The 7 crystals that contain aluminium in this table are compared by formation energy, transverse speed of sound and bulk modulus. The calculations used PBEsol and were run in the unnamed code.

```
crystal            formation energy (eV/atom)  transverse speed of sound (km/s)  bulk modulus (GPa)
Sc4AlN5 (Immm)                          −1.86                              6.13              218.16
Al2PtRh (C2/m)                          −0.76                              2.60              187.57
Ti3Al2Mo3 (R32)                         −0.27                              3.04              170.86
NbAl6W (P4/mmm)                         −0.27                              3.91              142.81
Zr2AlC (P6_3/mmc)                       −0.72                              4.23              132.08
Al5Mo (R32)                             −0.24                              4.64              125.46
Al3InSb3As (Pm)                         −0.14                              2.47               53.74
```

In most of the table, where the bulk modulus is higher, the formation energy is lower. Compare Ti3Al2Mo3 (bulk modulus 170.86 GPa, formation energy −0.27 eV/atom) with Zr2AlC (bulk modulus 132.08 GPa, formation energy −0.72 eV/atom). The bulk modulus is higher for Ti3Al2Mo3, but the formation energy is higher, contrary to the tendency. No crystal in the table exceeds the formation energy of Al3InSb3As, which is −0.14 eV/atom, and none falls below that of Sc4AlN5, which is −1.86 eV/atom.